Table of lattice parameter a and density for crystals of space group Pmn2_1 that contain silicon

This table covers 8 crystals of space group Pmn2_1 that contain silicon. It gives their lattice parameter a and density, calculated with PBEsol. The program was CP2K.

```json
[
  {"crystal": "NiPtSiGe", "a (Å)": 3.5747, "density (g/cm³)": 10.2},
  {"crystal": "PtRuSiGe", "a (Å)": 3.2550, "density (g/cm³)": 11.1},
  {"crystal": "NiPtSi2", "a (Å)": 3.5145, "density (g/cm³)": 9.5},
  {"crystal": "NiRuSiGe", "a (Å)": 3.1009, "density (g/cm³)": 8.0},
  {"crystal": "HfCo2MoSi2", "a (Å)": 3.6241, "density (g/cm³)": 9.5},
  {"crystal": "NbCo2MoSi2", "a (Å)": 3.5961, "density (g/cm³)": 7.9},
  {"crystal": "ZrSiO4", "a (Å)": 3.0255, "density (g/cm³)": 4.9},
  {"crystal": "PdPtSi2", "a (Å)": 3.5570, "density (g/cm³)": 10.0}
]
```

No consistent relation between the lattice parameter a and the density appears in this set. The lattice parameter a ranges from 3.0255 Å for ZrSiO4 to 3.6241 Å for HfCo2MoSi2.